Volume per atom and elastic constant C44 computed for a set of crystals of two elements

Below are the calculated volume per atom and elastic constant C44 of 13 crystals of two elements. The calculations used PET-OMat-S+D3(BJ) as implemented in UPET 0.3.1.

```
crystal    structure  volume per atom (Å³)  C44 (GPa)
InTe           P-6m2                35.209       10.6
CaTe2           Pa-3                34.705        8.3
In2Te5          I4/m                33.505       13.6
MgI2       CdI2 type                33.463        5.9
InSe        P6_3/mmc                29.532        9.3
InP             R-3m                25.700       26.7
HfSe2      CdI2 type                24.265       16.9
AlP      zinc blende                20.261       62.4
ScN         P6_3/mmc                13.288      128.6
BP       zinc blende                11.405      177.7
AlF3            R-3c                11.046       78.2
Sc2O3          P-3m1                11.015       92.9
AlN        rock salt                 8.165      281.2
```

The elastic constant C44 ranges from 5.9 GPa for MgI2 to 281.2 GPa for AlN. As a rule, though not without exceptions, the volume per atom is smaller for crystals whose elastic constant C44 is higher. The tendency does not hold for InTe and MgI2. Although the elastic constant C44 of InTe is higher (10.6 GPa compared with 5.9 GPa), its volume per atom of 35.209 Å³ is larger than the 33.463 Å³ of MgI2. The comparison of In2Te5 with InSe also runs against the tendency. The elastic constant C44 of In2Te5 is higher (13.6 GPa versus 9.3 GPa), but its volume per atom is larger (33.505 Å³ versus 29.532 Å³). The mean elastic constant C44 is 140.6 GPa for the 3 crystals that contain aluminium and 49.0 GPa for all other entries.